## Table of volume per atom, formation energy and density of states near the Fermi level for crystals that contain aluminium

For 9 crystals that contain aluminium I have put together the volume per atom, formation energy and density of states near the Fermi level below. None of these numbers are measured. They come from vdW-DF-cx calculations run in SIESTA. I should add that the mean atomic mass was not calculated in the runs. You get it from the formula alone.

```
crystal              volume per atom (Å³)  formation energy (eV/atom)  DOS within 0.2 eV of the Fermi level (states/eV per atom)  mean atomic mass (u)
LaAl2 (cubic Laves)                 22.12                     −0.5027                                                        0.6                  64.3
ScAl2 (cubic Laves)                 18.03                     −0.5004                                                        0.6                  33.0
SrAl2 (cubic Laves)                 23.18                     −0.3679                                                        0.5                  47.2
CaAl2 (cubic Laves)                 21.11                     −0.3945                                                        0.5                  31.3
TiAlBi2O6 (P4/mmm)                  11.55                     −2.3346                                                        0.3                  58.9
Al4SnC2 (R3m)                       15.69                      0.0949                                                        0.2                  35.8
Sc2AlP3 (P-6m2)                     18.15                     −1.0452                                                        0.2                  35.0
TaAl3 (I4/mmm)                      15.80                     −0.3004                                                        0.2                  65.5
AlGa2As2N (Cm)                      18.79                     −0.4120                                                        0.0                  55.0
```

The formation energy is highest for Al4SnC2 (0.0949 eV/atom) and lowest for TiAlBi2O6 (−2.3346 eV/atom). There is no clear pattern linking the density of states near the Fermi level to the formation energy in these data.